VASP calculations with r2SCAN+SOC gave the density, lattice parameter a and band gap of the 15 crystals with the zinc-blende structure in the table. Mean atomic masses come from the chemical formulas, not from the calculations.

```
crystal  density (g/cm³)  mean atomic mass (u)  a (Å)  band gap (eV)
GaSb               5.506                 95.74  6.136           0.16
GePb               7.210                139.91  6.365           0.00
SiGe               3.906                 50.36  5.553           0.72
GeSn               5.518                 95.67  6.130           0.00
ZnTe               5.603                 96.49  6.116           1.51
PbS                5.542                119.63  6.594           0.87
BeTe               4.994                 68.31  5.664           2.09
HgTe               7.698                164.09  6.567           0.00
InSb               5.571                118.29  6.558           0.00
HgSe               7.869                139.78  6.179           0.00
AlSb               4.178                 74.37  6.184           1.28
CdTe               5.648                120.00  6.560           0.89
BP                 2.982                 20.89  4.532           1.42
MgTe               3.739                 75.95  6.462           2.84
SnC                6.705                 65.36  5.059           0.93
```

Of all entries, PbS reaches the largest lattice parameter a, 6.594 Å, while BP has the smallest lattice parameter a, 4.532 Å. In this table, a larger lattice parameter a usually comes with a higher mean atomic mass. An exception: AlSb has a larger lattice parameter a than ZnTe (6.184 Å against 6.116 Å), yet its mean atomic mass is lower (74.37 u against 96.49 u). A further exception is PbS compared with GePb. The lattice parameter a of PbS (6.594 Å) is larger than that of GePb (6.365 Å), but its mean atomic mass (119.63 u) is lower than that of GePb (139.91 u). No steady rise or fall in lattice parameter a appears down the group: AlSb 6.184 Å, GaSb 6.136 Å, InSb 6.558 Å. Although HgSe and AlSb almost match in lattice parameter a, at 6.179 Å and 6.184 Å, their mean atomic masses differ clearly, at 139.78 u and 74.37 u.